Listed here are distance to the site's neighbours and maximum atomic spin moment for 9 point defects in crystals that contain scandium. They were obtained from calculations with the unnamed plane-wave code at the PBE level.

```
crystal    crystal structure                      defect  mean distance to neighbours (Å)  max. spin moment of an atom (μB)
ScInSi2O7                 C2  Mg-doped, cell of 44 atoms                           2.1650                               0.1
ScAlIn2N4              P-42m                    12.5% Cd                           2.2483                               0.1
ScGaIn2O6                 R3  Pb-doped, cell of 40 atoms                           2.3238                               0.1
YScTa2O8                  P2                     12.5% F                           2.2439                               0.1
ScTaPb2O6               Amm2  In-doped, cell of 30 atoms                           2.2649                               0.2
ScGaO3                    Cm  Cd-doped, cell of 30 atoms                           2.3347                               0.2
Sc2GaInO6                 Cm   N-doped, cell of 30 atoms                           1.8818                               0.6
ScBiO3                   R3c  Mn-doped, cell of 30 atoms                           2.0820                               3.2
BaSc4Si3              P4/mmm                    6.25% Mn                           2.9642                               3.6
```

Within this set, the distance to the site's neighbours does not follow the maximum atomic spin moment in any evident way. The distance to the site's neighbours ranges from 1.8818 Å for N-doped Sc2GaInO6 to 2.9642 Å for BaSc4Si3 with 6.25% Mn.